Point defects in crystals that contain platinum: maximum shift of a host atom, gap between filled and empty levels, defect formation energy and outward shift of the neighbours

Here are 8 point defects in crystals that contain platinum. The columns show maximum shift of a host atom, gap between filled and empty levels, defect formation energy and outward shift of the neighbours. These are calculated values. The method is rev-vdW-DF2, and the program is VASP.

| crystal | crystal structure | defect | max. shift of a host atom (Å) | gap between filled and empty levels (eV) | defect formation energy (eV) | mean outward shift of neighbours (Å) |
|---|---|---|---|---|---|---|
| Pt2SnSe3S3 | P3m1 | Pt vacancy (next to 6 S), cell of 35 atoms | 0.4 | 0.000 | 3.87 | 0.1 |
| PtSnS4 | P3m1 | S-on-Pt antisite, cell of 24 atoms | 0.1 | 0.080 | 2.36 | 0.1 |
| PtSn2Se2S4 | P-3m1 | S vacancy (next to 3 Pt), cell of 35 atoms | 0.1 | 0.124 | 2.28 | 0.1 |
| PtSnSe3S | Pm | S vacancy (next to 2 Pt and 1 Sn), cell of 23 atoms | 0.2 | 0.000 | 2.00 | 0.1 |
| PdPtSe2S2 | P2_1 | Pt vacancy, cell of 23 atoms | 0.3 | 0.000 | 1.76 | 0.1 |
| HfPtSe2S2 | Pm | Pt-on-S antisite (next to 1 Hf and 2 Pt), cell of 24 atoms | 0.2 | 0.518 | 1.58 | −0.1 |
| PtSn2Se5S | P3m1 | Se-on-Sn antisite (site 1 of 2), cell of 36 atoms | 0.0 | 0.000 | 1.36 | 0.0 |
| PtSnSe2S2 | P3m1 | Pt-on-S antisite (next to 3 Sn), cell of 24 atoms | 0.2 | 0.681 | 1.34 | −0.1 |

- The Pt vacancy in Pt2SnSe3S3 has the highest defect formation energy in the table, at 3.87 eV. The Pt-on-S antisite in PtSnSe2S2 has the lowest, at 1.34 eV.
- Compare the outward shift of the neighbours with the defect formation energy. Crystals with a larger outward shift of the neighbours mostly have a higher defect formation energy too. This is a tendency, not a rule.
- The Se-on-Sn antisite in PtSn2Se5S and the Pt-on-S antisite in HfPtSe2S2 break this trend. The Se-on-Sn antisite in PtSn2Se5S has the larger outward shift of the neighbours of the two, 0.0 Å against −0.1 Å. Yet its defect formation energy is lower: 1.36 eV against 1.58 eV.

The defect energies are for neutral defects. The reference for exchanged atoms is the pure elements.